Calculated volume per atom and maximum zone-centre phonon frequency without LO shift of crystals of space group Pm-3m

The table below lists the volume per atom and maximum zone-centre phonon frequency without LO shift of 19 crystals of space group Pm-3m, calculated with MACE-MPA-0 in MACE 0.3.16.

```
crystal      volume per atom (Å³)  max. phonon at Γ, no LO shift (cm⁻¹)
SnPb3S4                     26.71                                 116.7
Sr4Te3Se                    36.35                                 128.5
Li3TlTe3                    31.87                                 158.3
Sr4SeS3                     28.74                                 179.4
La3AlN                      25.90                                 206.5
La3MgO                      26.50                                 214.9
Ca3SiO                      21.66                                 335.7
Sc3BBi                      20.49                                 356.0
LaRh3B                      15.69                                 412.7
Sc3GaO                      16.75                                 432.8
Ti3AuC                      14.34                                 459.7
HfCr3N4                      9.73                                 513.1
Hf3TiC4                     12.13                                 606.0
Fe4C                        10.68                                 641.4
Sr7CaSn8O24                 13.82                                 780.7
Sr7CaHf8O24                 14.15                                 835.8
BaB6                        10.97                                1110.2
LaB6                        10.40                                1246.5
CaB6                        10.06                                1257.1
```

There is a general tendency for the volume per atom to be smaller when the maximum zone-centre phonon frequency without LO shift is higher. Against this tendency, the volume per atom of Sr7CaHf8O24 is larger than that of HfCr3N4, 14.15 Å³ as opposed to 9.73 Å³, even though Sr7CaHf8O24 has the higher maximum zone-centre phonon frequency without LO shift of the two (835.8 cm⁻¹ as opposed to 513.1 cm⁻¹).